# Band gap and electron affinity across single layers

Here are 18 single layers. Their band gap and electron affinity were calculated with r2SCAN+SOC in the unnamed code.

<table>
<tr><th>crystal</th><th>band gap (eV)</th><th>electron affinity (eV)</th></tr>
<tr><td>PbF4</td><td>3.52</td><td>7.511</td></tr>
<tr><td>MoO2</td><td>1.03</td><td>5.864</td></tr>
<tr><td>TiS2</td><td>0.31</td><td>5.767</td></tr>
<tr><td>ZrHfSnSe6</td><td>0.33</td><td>5.709</td></tr>
<tr><td>HfSeS</td><td>1.12</td><td>5.679</td></tr>
<tr><td>GeF4</td><td>5.69</td><td>5.538</td></tr>
<tr><td>TaRhS4</td><td>0.71</td><td>5.467</td></tr>
<tr><td>HfSe2</td><td>1.15</td><td>5.457</td></tr>
<tr><td>ZrS2</td><td>1.54</td><td>5.230</td></tr>
<tr><td>Bi2Te3</td><td>0.36</td><td>5.140</td></tr>
<tr><td>NbReS4</td><td>1.19</td><td>4.690</td></tr>
<tr><td>PtS2</td><td>2.01</td><td>4.580</td></tr>
<tr><td>Sb2Te3</td><td>0.54</td><td>4.537</td></tr>
<tr><td>WMoS4</td><td>1.66</td><td>4.263</td></tr>
<tr><td>WMoSe4</td><td>1.39</td><td>3.892</td></tr>
<tr><td>WMoTe4</td><td>0.92</td><td>3.833</td></tr>
<tr><td>WTe2</td><td>0.79</td><td>3.767</td></tr>
<tr><td>SiF4</td><td>8.34</td><td>2.898</td></tr>
</table>

In this set, the band gap shows no clear trend with the electron affinity. SiF4 tops the table in band gap with 8.34 eV, while TiS2 sits at the bottom with 0.31 eV.